Lattice parameter a and density of crystals with the zinc-blende structure that contain carbon

Values of lattice parameter a and density for 8 crystals with the zinc-blende structure that contain carbon are given below. They were calculated with CP2K at the rev-vdW-DF2 level.

<table>
<tr><th>crystal</th><th>a (Å)</th><th>density (g/cm³)</th></tr>
<tr><td>WC</td><td>4.6832</td><td>12.7</td></tr>
<tr><td>TaC</td><td>4.8067</td><td>11.5</td></tr>
<tr><td>HfC</td><td>4.9948</td><td>10.2</td></tr>
<tr><td>MoC</td><td>4.6912</td><td>6.9</td></tr>
<tr><td>SnC</td><td>5.1119</td><td>6.5</td></tr>
<tr><td>NbC</td><td>4.8440</td><td>6.1</td></tr>
<tr><td>TiC</td><td>4.7163</td><td>3.8</td></tr>
<tr><td>SiC</td><td>4.3686</td><td>3.2</td></tr>
</table>

No clear link between the density and the lattice parameter a is seen here.